## Crystals with the zinc-blende structure and their computed transverse speed of sound, lattice parameter a and Poisson's ratio

We computed transverse speed of sound, lattice parameter a and Poisson's ratio with Stillinger-Weber in LAMMPS for 9 crystals with the zinc-blende structure, and the table gives the results.

```
crystal  transverse speed of sound (km/s)   a (Å)  Poisson's ratio
ZnSe                                  2.3  5.6690             0.31
ZnS                                   2.3  5.4060             0.37
HgS                                   1.8  5.8580             0.34
HgSe                                  1.5  6.0838             0.34
GaN                                   4.2  4.5122             0.28
ZnTe                                  1.9  6.1010             0.33
CdSe                                  2.3  6.0500             0.26
CdS                                   2.9  5.8350             0.22
HgTe                                  1.3  6.4600             0.35
```

There is a clear tendency in the table for a higher transverse speed of sound to come with a lower Poisson's ratio. Look at ZnS and HgS to see that the rule is not strict: ZnS has a higher transverse speed of sound (2.3 km/s against 1.8 km/s), but a higher Poisson's ratio (0.37 against 0.34).